# Band gap and mean nearest-neighbour distance of crystals that contain lead

For 11 crystals that contain lead, we calculated the band gap and mean nearest-neighbour distance with AM05, using SIESTA. The results are collected in the table below. Keep in mind that the mean atomic mass comes from the formula alone, not from the calculations. A band gap from AM05 is usually smaller than the measured one.

```
crystal              structure  mean atomic mass (u)  band gap (eV)  mean nearest-neighbour distance (Å)
Mg4GePb                 P4/mmm                  62.8          0.000                                 2.85
Si6Ge3PbC4                 R3m                  45.8          0.000                                 2.10
MnPbO4                    Cmmm                  54.4          0.000                                 1.94
Zn2Pb6Te5Se3              Amm2                 140.6          0.000                                 2.95
TaRuPb2O6                 Pmm2                  79.2          0.000                                 2.12
Sr2ZrPbO6               P4/mmm                  57.0          0.424                                 2.25
Rb2CdPbBr6              P4/mmm                  97.0          0.684                                 3.02
HgPbS2                   P-4m2                 118.0          0.716                                 2.63
MgHfTiPbO6               F-43m                  55.4          1.862                                 2.12
PbZrO3        cubic perovskite                  69.3          2.304                                 2.25
CsPbI3                    Cmcm                 144.2          2.320                                 3.34
```

CsPbI3 has the largest mean nearest-neighbour distance in the table, 3.34 Å, and MnPbO4 the smallest, 1.94 Å. The mean nearest-neighbour distance and the mean atomic mass broadly follow each other in this table: where one is larger, the other is mostly higher. An example that does not fit is Mg4GePb, whose mean nearest-neighbour distance (2.85 Å) is larger than that of TaRuPb2O6 (2.12 Å), although its mean atomic mass (62.8 u) is lower than that of TaRuPb2O6 (79.2 u).